**Table of electron affinity, minimum direct gap and ionisation energy: sheets that contain oxygen**

Calculated with r2SCAN+rVV10 in VASP: electron affinity, minimum direct gap and ionisation energy of 9 sheets that contain oxygen. These calculations used structures already relaxed with rev-vdW-DF2.

```json
[
  {"crystal": "SnPbO2", "form": "single layer", "electron affinity (eV)": 2.00, "minimum direct gap (eV)": 3.056, "ionisation energy (eV)": 4.902},
  {"crystal": "PbO", "form": "5 layers", "electron affinity (eV)": 2.56, "minimum direct gap (eV)": 2.299, "ionisation energy (eV)": 4.302},
  {"crystal": "Sn2PbO3", "form": "2 layers", "electron affinity (eV)": 3.02, "minimum direct gap (eV)": 2.449, "ionisation energy (eV)": 4.675},
  {"crystal": "SnO", "form": "2 layers", "electron affinity (eV)": 3.46, "minimum direct gap (eV)": 2.514, "ionisation energy (eV)": 4.780},
  {"crystal": "NiPtO4", "form": "2 layers", "electron affinity (eV)": 7.06, "minimum direct gap (eV)": 0.650, "ionisation energy (eV)": 7.702},
  {"crystal": "MoO3", "form": "2 layers", "electron affinity (eV)": 6.86, "minimum direct gap (eV)": 2.900, "ionisation energy (eV)": 8.835},
  {"crystal": "HfSnO3", "form": "single layer", "electron affinity (eV)": 1.85, "minimum direct gap (eV)": 4.303, "ionisation energy (eV)": 5.821},
  {"crystal": "Tl2O", "form": "single layer", "electron affinity (eV)": 3.79, "minimum direct gap (eV)": 1.260, "ionisation energy (eV)": 5.045},
  {"crystal": "PbC2O4", "form": "2 layers", "electron affinity (eV)": 2.73, "minimum direct gap (eV)": 3.225, "ionisation energy (eV)": 5.957}
]
```

- Mostly, the electron affinity is smaller in crystals whose minimum direct gap is larger.
- Against the trend, MoO3 has a larger minimum direct gap than PbO, 2.900 eV against 2.299 eV, and an electron affinity that is larger, 6.86 eV against 2.56 eV.
- Split the table into the 4 crystals that contain tin and the rest. The mean minimum direct gap is 3.080 eV in the first group and 2.067 eV in the second.
- 4.303 eV for HfSnO3 is the largest minimum direct gap listed. The smallest is 0.650 eV, for NiPtO4.